Calculated surface energy and mean nearest-neighbour distance for films with (100) faces

I calculated the surface energy and mean nearest-neighbour distance of 14 films with (100) faces with MACE-MPA-0. The program used was MACE. The results are collected in the table.

| crystal | crystal structure | film | surface energy (J/m²) | mean nearest-neighbour distance (Å) |
|---|---|---|---|---|
| TaMo2(100) | Fmmm | 4.8 Å | 3.290 | 2.665 |
| FeMoP(100) | Pnma | 8.8 Å | 2.723 | 2.308 |
| Sc2AlIn2N5(100) | C2/m | 4.6 Å | 2.112 | 2.108 |
| YNi2B2C(100) | I4/mmm | 7.0 Å | 1.949 | 1.847 |
| Ni2Pd(100) | Immm | 3.9 Å | 1.929 | 2.445 |
| ZrHfSi4(100) | Pmma | 5.5 Å | 1.854 | 2.520 |
| CaPd2Si2(100) | I4/mmm | 8.3 Å | 1.015 | 2.545 |
| LiFeAs(100) | P4/nmm | 9.3 Å | 1.010 | 2.438 |
| ZrO2(100) | Pca2_1 | 5.3 Å | 0.911 | 2.037 |
| SrBiIO2(100) | Cmcm | 8.8 Å | 0.869 | 2.491 |
| SrBiBrO2(100) | Cmcm | 5.9 Å | 0.690 | 2.429 |
| TiO2(100) | C2/m | 11.7 Å | 0.662 | 1.856 |
| Cu2GeS3(100) | Imm2 | 9.4 Å | 0.352 | 2.244 |
| ZnSb(100) | Pbca | 9.4 Å | 0.343 | 2.648 |

There is no obvious pattern linking the surface energy to the mean nearest-neighbour distance in these data.